Calculated band gap and mean nearest-neighbour distance of crystals of space group Pnma

Calculations with rev-vdW-DF2 in VASP yield the band gap and mean nearest-neighbour distance of 13 crystals of space group Pnma, which the table collects.

```json
[
  {"crystal": "SbSeI", "band gap (eV)": 1.3, "mean nearest-neighbour distance (Å)": 2.8337},
  {"crystal": "BiSI", "band gap (eV)": 1.7, "mean nearest-neighbour distance (Å)": 2.8309},
  {"crystal": "SnCl2", "band gap (eV)": 3.1, "mean nearest-neighbour distance (Å)": 2.7377},
  {"crystal": "SbSI", "band gap (eV)": 1.5, "mean nearest-neighbour distance (Å)": 2.7250},
  {"crystal": "BaF2", "band gap (eV)": 6.9, "mean nearest-neighbour distance (Å)": 2.6508},
  {"crystal": "SbSCl", "band gap (eV)": 1.5, "mean nearest-neighbour distance (Å)": 2.6292},
  {"crystal": "AsSI", "band gap (eV)": 1.2, "mean nearest-neighbour distance (Å)": 2.5244},
  {"crystal": "PbF2", "band gap (eV)": 4.3, "mean nearest-neighbour distance (Å)": 2.4649},
  {"crystal": "FeAs", "band gap (eV)": 0.0, "mean nearest-neighbour distance (Å)": 2.3241},
  {"crystal": "CaF2", "band gap (eV)": 7.8, "mean nearest-neighbour distance (Å)": 2.3129},
  {"crystal": "MoS3", "band gap (eV)": 0.6, "mean nearest-neighbour distance (Å)": 2.1977},
  {"crystal": "HgO", "band gap (eV)": 1.0, "mean nearest-neighbour distance (Å)": 2.0730},
  {"crystal": "SnSO4", "band gap (eV)": 3.8, "mean nearest-neighbour distance (Å)": 1.6298}
]
```

No tendency connects the band gap with the mean nearest-neighbour distance among these crystals. For AsSI 2.5244 Å, SbSI 2.7250 Å, BiSI 2.8309 Å, the mean nearest-neighbour distance increases each time the changing element is replaced by the one below it in the group.